**Log entry: electron affinity, ionisation energy and band gap of films that contain silicon**

Here are electron affinity, ionisation energy and band gap for 12 films that contain silicon. All values come from WC calculations run in GPAW 26.7.0. Before these calculations, all structures had been relaxed with PBEsol.

| crystal | crystal structure | film | electron affinity (eV) | ionisation energy (eV) | band gap (eV) |
|---|---|---|---|---|---|
| SnGeSiC(11-20) | P3m1 | 7.4 Å | 4.3 | 4.6 | 0.3 |
| SiGe(110) | zinc blende | 5.9 Å, H-capped | 3.1 | 4.6 | 1.5 |
| Si7C(010) | Cm | 3.6 Å | 4.4 | 5.1 | 0.7 |
| SrAl2Si2(11-20) | P-3m1 | 8.4 Å | 3.2 | 3.6 | 0.4 |
| SiC2(11-20) | P-3m1 | 4.4 Å | 4.5 | 4.6 | 0.2 |
| SiO2(100) | rutile | 4.2 Å | 4.0 | 8.8 | 4.7 |
| Si6SO11(10-11) | – | 14 Å, S at the surface | 5.0 | 6.2 | 1.1 |
| SiGeN2O(100) | P2_1 | 9.6 Å | 3.7 | 6.7 | 3.0 |
| Si2GeN4(010) | P2_1/m | 5.9 Å | 4.4 | 6.1 | 1.6 |
| Si5Sn(010) | Imm2 | 11.9 Å, H-capped | 3.6 | 4.2 | 0.6 |
| Si2Sn(100) | I4_1/amd | 4.1 Å, H-capped | 3.5 | 4.7 | 1.2 |
| Si6SeO11(10-11) | – | 14 Å, Se at the surface | 4.5 | 5.7 | 1.3 |

The band gap runs from 0.2 eV for SiC2(11-20) up to 4.7 eV for SiO2(100). On the whole, crystals with a larger band gap also have a higher ionisation energy, though not every pair follows this. SiGe(110) and Si7C(010) don't fit this. The band gap of SiGe(110) is larger (1.5 eV vs. 0.7 eV), but its ionisation energy of 4.6 eV is lower than the 5.1 eV of Si7C(010). Same story for SrAl2Si2(11-20) versus SiC2(11-20). The band gap of SrAl2Si2(11-20) is larger, 0.4 eV compared with 0.2 eV, but its ionisation energy is lower, at 3.6 eV against 4.6 eV for SiC2(11-20).